This table reports calculated shear modulus and mean nearest-neighbour distance for 15 crystals of space group Pmm2. The calculations used PBEsol in VASP 6.6.1.

| crystal | shear modulus (GPa) | mean nearest-neighbour distance (Å) |
|---|---|---|
| Al3GaSb2As2 | 33.8 | 2.5271 |
| CuRu3 | 119.4 | 2.5743 |
| TiWN2 | 260.6 | 2.1366 |
| RbYTeO | 9.3 | 2.5373 |
| AlGaTeS2 | 20.1 | 2.3413 |
| TiMoN2 | 248.0 | 2.1305 |
| AlGaSbP | 37.1 | 2.4628 |
| In4SbAsP2 | 26.6 | 2.6077 |
| Mg3CdTe2SeS | 13.8 | 2.5833 |
| MgMnTeSe | 12.3 | 2.5850 |
| AlIn5As4P2 | 30.3 | 2.5286 |
| B4SbAsP2 | 126.2 | 2.0244 |
| HfTi2VN4 | 153.0 | 2.1072 |
| TaMoN2 | 202.3 | 2.1857 |
| Co2NiRh | 111.4 | 2.4781 |

The mean nearest-neighbour distance ranges from 2.0244 Å for B4SbAsP2 to 2.6077 Å for In4SbAsP2. For the majority of entries, a larger mean nearest-neighbour distance is accompanied by a lower shear modulus. The tendency does not hold for CuRu3 relative to AlGaTeS2: with 2.5743 Å against 2.3413 Å, CuRu3 has the larger mean nearest-neighbour distance, but its shear modulus of 119.4 GPa is higher than that of AlGaTeS2, 20.1 GPa. Another exception is found in In4SbAsP2 relative to RbYTeO: the mean nearest-neighbour distance is larger for In4SbAsP2 (2.6077 Å versus 2.5373 Å), whereas the shear modulus is higher for In4SbAsP2 (26.6 GPa versus 9.3 GPa). With almost equal mean nearest-neighbour distance, 2.5743 Å for CuRu3 and 2.5833 Å for Mg3CdTe2SeS, the two crystals still differ markedly in shear modulus, at 119.4 GPa and 13.8 GPa.